### A table of maximum shift of a host atom, defect formation energy, outward shift of the neighbours and maximum gap near the Fermi level for point defects in crystals that contain chromium

The table gives calculated maximum shift of a host atom, defect formation energy, outward shift of the neighbours and maximum gap near the Fermi level for 8 point defects in crystals that contain chromium. The calculations were done in VASP 6.6.1 at the PBEsol level.

```
crystal,crystal structure,defect,max. shift of a host atom (Å),defect formation energy (eV),mean outward shift of neighbours (Å),max. gap near the Fermi level (eV)
CuCrO2,C2/m,"O vacancy, cell of 31 atoms",0.3,4.60,-0.123,0.80
CrAgS2,R3m,"S vacancy (6-fold site), cell of 27 atoms",0.4,2.06,-0.193,0.50
ZnCr2O4,spinel,"O vacancy, cell of 27 atoms",0.4,4.85,-0.119,0.72
CrH12IN4Cl2,C2/m,"I-on-Cl antisite, cell of 40 atoms",0.5,1.08,0.224,2.03
CrGaO3,R32,"Ga-on-Cr antisite, cell of 40 atoms",0.0,0.07,0.007,1.61
MnCr2O4,I4_1md,"O vacancy (site 2 of 2), cell of 27 atoms",0.3,4.77,-0.108,0.72
Li3CrO4,Pmn2_1,"O vacancy (site 3 of 3), cell of 31 atoms",0.6,4.68,0.283,1.51
MgCr2O4,I4_1/amd,"Cr vacancy, cell of 27 atoms",0.3,4.02,0.180,0.88
```

Looking at the maximum gap near the Fermi level, the two ends are the I-on-Cl antisite in CrH12IN4Cl2 (2.03 eV) and the S vacancy in CrAgS2 (0.50 eV). Most of the time, the crystals whose outward shift of the neighbours is larger are also the ones whose maximum gap near the Fermi level is larger. The O vacancy in MnCr2O4 and the O vacancy in CuCrO2 depart from this pattern. The outward shift of the neighbours is larger for the O vacancy in MnCr2O4 (-0.108 Å) than for the O vacancy in CuCrO2 (-0.123 Å), yet the maximum gap near the Fermi level of the O vacancy in MnCr2O4, at 0.72 eV, is smaller than the 0.80 eV found for the O vacancy in CuCrO2.

The defects are neutral, and their energies refer to atoms exchanged with the pure elements.